In this example we consider 7 films with (100) faces. For each of them the surface energy and mean nearest-neighbour distance were calculated at the MACE-MPA-0 level using MACE, and the results are collected in the following table.

| crystal | crystal structure | film | surface energy (J/m²) | mean nearest-neighbour distance (Å) |
|---|---|---|---|---|
| NbW2Mo3(100) | C2/m | 19.0 Å | 3.812 | 2.715 |
| Co3PdGe4(100) | C2/m | 11.6 Å | 1.801 | 2.403 |
| TaNbP2(100) | Imm2 | 5.0 Å | 1.992 | 2.508 |
| BaPt4Si4(100) | I4/m | 16.9 Å | 1.171 | 2.506 |
| ZrO2(100) | P4_2/nmc | 9.0 Å | 1.257 | 2.085 |
| Zr2Si(100) | I4/mcm | 13.1 Å | 2.208 | 2.751 |
| Li2CdSiO4(100) | C2/m | 14.4 Å | 0.502 | 1.914 |

Of the crystals in the table, Zr2Si(100) has the largest mean nearest-neighbour distance, 2.751 Å, and Li2CdSiO4(100) has the smallest, 1.914 Å. Broadly speaking, the surface energy increases with the mean nearest-neighbour distance in this set, so that a larger mean nearest-neighbour distance generally means a higher surface energy. Not every crystal fits this picture. For BaPt4Si4(100) the mean nearest-neighbour distance is 2.506 Å, which is larger than the 2.403 Å of Co3PdGe4(100), but for Co3PdGe4(100) the surface energy is 1.801 J/m², and that of BaPt4Si4(100), 1.171 J/m², is lower.